## Calculated defect formation energy and maximum gap near the Fermi level of point defects in crystals that contain arsenic

We list below the defect formation energy and maximum gap near the Fermi level of 13 point defects in crystals that contain arsenic. None of these numbers is measured: all come from r2SCAN calculations run in VASP.

| crystal | crystal structure | defect | defect formation energy (eV) | max. gap near the Fermi level (eV) |
|---|---|---|---|---|
| Cu2AgAsS4 | I-42m | S-on-As antisite, cell of 40 atoms | 2.3 | 0.3 |
| In7As5P2 | R3m | As-on-P antisite (site 2 of 2), cell of 42 atoms | −0.1 | 0.3 |
| AlIn6As7 | Cm | As vacancy (site 5 of 7), cell of 27 atoms | 2.8 | 0.3 |
| Al5GaAs3P2N | Cm | Ga interstitial, cell of 37 atoms | 1.6 | 0.4 |
| Ga6Sb2AsP3 | C2 | P-on-Ga antisite (site 2 of 3), cell of 48 atoms | 2.3 | 0.5 |
| ZnSnAsP | Cc | O interstitial, cell of 33 atoms | −1.5 | 0.8 |
| In6AsP5 | C222 | H interstitial, cell of 25 atoms | 1.8 | 0.9 |
| Tl3AsSe3 | R3m | Tl interstitial, cell of 29 atoms | 0.9 | 1.0 |
| Al4SbAs2P | P-42m | As-on-P antisite, cell of 64 atoms | 0.1 | 1.0 |
| Al2In3AsP4 | Cm | P interstitial, cell of 31 atoms | 3.7 | 1.0 |
| Ga3AsN2 | Cmc2_1 | Ga interstitial, cell of 37 atoms | 5.8 | 1.1 |
| Ga3AsP2 | P3m1 | As-on-P antisite (site 1 of 2), cell of 24 atoms | 0.1 | 1.6 |
| Al2Ga4As3P3 | P1 | Ga-on-Al antisite (next to 1 As and 3 P), cell of 36 atoms | 0.4 | 1.7 |

For these crystals, the maximum gap near the Fermi level does not rise or fall in any regular way with the defect formation energy.

Defect energies are for atoms exchanged with the pure elements, and the defects are neutral.